# On the Fermi velocity and density of states near the Fermi level of crystals that contain zinc

We calculated the Fermi velocity and density of states near the Fermi level of 15 crystals that contain zinc with r2SCAN, using VASP 6.6.1, and the results are given below. The structures had been relaxed beforehand with PBEsol. The mean atomic mass followed directly from the chemical formula.

```
crystal,mean Fermi velocity (×10⁵ m/s),mean atomic mass (u),DOS within 0.2 eV of the Fermi level (states/eV per atom)
Ta3Zn (Pmm2),3.2,152.06,0.823
Hf2Zn (I4/mmm),4.4,140.79,0.625
ZnCd2Pd (Pmm2),10.0,99.16,0.295
ZnNiTe2 (P-3m1),6.0,94.82,0.586
MnZnTe2 (R-3m),5.3,93.88,0.433
ZnNiSn2 (P-3m1),9.4,90.37,0.363
ZnCuSe2 (R3m),4.6,71.72,0.469
ZnGa3 (Cu3Au type),16.5,68.64,0.297
ZnCo2Ni (P4/mmm),3.2,60.48,0.711
ZnCrFeNi (P4mm),2.8,57.98,0.668
MgZnCu2 (Heusler),12.7,54.19,0.252
Sc2ZnSi (P4/mmm),3.2,45.84,0.608
CaLiZn2 (F-43m),4.8,44.44,0.547
LiZn (Fd-3m),10.7,36.16,0.290
LiZn (R-3m),10.3,36.16,0.311
```

The lowest Fermi velocity in the table belonged to ZnCrFeNi (2.8 ×10⁵ m/s), the highest to ZnGa3 (16.5 ×10⁵ m/s). On the whole, the density of states near the Fermi level fell as the Fermi velocity rose, though not in every case. Ta3Zn and ZnCrFeNi went against this. Ta3Zn had the higher Fermi velocity, 3.2 ×10⁵ m/s against 2.8 ×10⁵ m/s, but its density of states near the Fermi level, 0.823 states/eV per atom, was higher than the 0.668 states/eV per atom of ZnCrFeNi.